The table lists the refractive index and minimum optical phonon frequency of 13 crystals that contain hafnium, calculated with PBEsol in Quantum ESPRESSO 7.5.

| crystal | long-wavelength refractive index | min. optical phonon at Γ (cm⁻¹) |
|---|---|---|
| Ba2ZrHfO6 (P4/mmm) | 2.2 | 82.21 |
| Hf3SnO8 (P-4m2) | 2.3 | -59.20 |
| SrHfO3 (Imma) | 2.1 | 74.36 |
| Hf3Ge3N8 (R3) | 2.6 | 41.59 |
| SrHfO3 (P4mm) | 2.1 | 38.77 |
| HfTiO4 (I-4m2) | 2.3 | -104.52 |
| ZrHfO4 (Pc) | 2.3 | 126.11 |
| Ba2HfO4 (I4/mmm) | 2.1 | 84.57 |
| HfSiGe4N8 (R3m) | 2.7 | 146.11 |
| HfZnN2 (R-3m) | 3.0 | 56.26 |
| ZrHf3O8 (P-42m) | 2.3 | 83.63 |
| MgHfIn2O6 (P-3m1) | 2.2 | 63.37 |
| Zr2HfSiO8 (C2/m) | 2.2 | 41.14 |

HfSiGe4N8 has the highest minimum optical phonon frequency in the table (146.11 cm⁻¹), and HfTiO4 has the lowest minimum optical phonon frequency (-104.52 cm⁻¹). Compared crystal by crystal, minimum optical phonon frequency and refractive index follow no recognizable pattern.

The table reports imaginary phonon frequencies as negative numbers. Where one appears, the structure is not stable in this form.